For 10 films that contain nitrogen, the electron affinity, minimum direct gap and ionisation energy were calculated with PBEsol, using SIESTA 5.4.2. The values are given in the table below. The structures used here were obtained beforehand by relaxation with PBE.

| crystal | crystal structure | film | electron affinity (eV) | minimum direct gap (eV) | ionisation energy (eV) |
|---|---|---|---|---|---|
| YInN2(100) | P4/nmm | 6.9 Å | 3.50 | 0.258 | 3.76 |
| YSc2AlN4(010) | C2/m | 4.8 Å | 2.74 | 0.464 | 3.18 |
| GaInN2(110) | I-42d | 5.1 Å | 4.50 | 0.689 | 5.13 |
| YInB2N4(010) | Cm | 4.3 Å | 3.43 | 0.718 | 4.04 |
| La4Se3N2(100) | Pnnm | 10.8 Å | 3.47 | 0.851 | 4.25 |
| Ge3N4(0001) | P6_3/m | 6.2 Å | 5.01 | 1.022 | 6.03 |
| ScGaN2(11-20) | P3m1 | 6.8 Å | 2.23 | 2.083 | 4.26 |
| AlBN2(010) | Cm | 8.2 Å | 2.72 | 2.143 | 4.78 |
| Si2N2O(010) | Cmc2_1 | 11.1 Å | 3.60 | 3.072 | 6.61 |
| BN(10-10) | wurtzite | 15.5 Å | 2.73 | 4.579 | 6.51 |

A higher ionisation energy tends to go with a larger minimum direct gap in this table. GaInN2(110) and La4Se3N2(100) run against this tendency. Although GaInN2(110) has the higher ionisation energy (5.13 eV, compared with 4.25 eV for La4Se3N2(100)), its minimum direct gap of 0.689 eV is smaller than the 0.851 eV of La4Se3N2(100). Of the crystals listed, BN(10-10) has the largest minimum direct gap, at 4.579 eV, and YInN2(100) the smallest, at 0.258 eV. Taken together, the 3 crystals that contain yttrium give a mean minimum direct gap of 0.480 eV, the remaining ones a mean of 2.063 eV.